## Table of band gaps for crystals of space group P-6m2

The table lists the band gaps of 14 crystals of space group P-6m2, calculated with PBE0@PBE in GPAW. The geometry of each crystal was taken from a previous relaxation with rev-vdW-DF2. The mean atomic mass is simply worked out from the formula, not obtained from the calculations.

```
crystal  band gap (eV)  mean atomic mass (u)
W2Te3Se           1.47                 138.2
WMo3Te8           1.73                 124.4
WMo3Se8           1.95                  92.0
ZnPbS2            2.52                  84.2
CdSnS2            1.60                  73.8
WMoS4             2.08                  68.0
MgSnSeS           1.92                  63.5
ZnSnS2            2.63                  62.1
WMo3S8            2.04                  60.7
MgSnS2            1.89                  51.8
SiSnC2            1.75                  42.7
GeSiC2            2.84                  31.2
SiC               3.04                  20.0
BN                6.36                  12.4
```

Of the crystals in the table, BN has the largest band gap (6.36 eV) and W2Te3Se has the smallest band gap (1.47 eV). There is a general trend in the table. When the mean atomic mass is higher, the band gap is in most cases smaller. Compare ZnPbS2 with SiSnC2: the mean atomic mass is higher for ZnPbS2 (84.2 u) than for SiSnC2 (42.7 u), while the band gap of ZnPbS2 (2.52 eV) is larger than that of SiSnC2 (1.75 eV). This is an exception to the tendency. WMoS4 and MgSnS2 also go against the tendency. The mean atomic mass of WMoS4 is higher, 68.0 u compared with 51.8 u, but its band gap is larger, with 2.08 eV against 1.89 eV for MgSnS2. Along the series WMo3S8 2.04 eV, WMo3Se8 1.95 eV, WMo3Te8 1.73 eV, where one element moves down its group, the band gap falls at each step.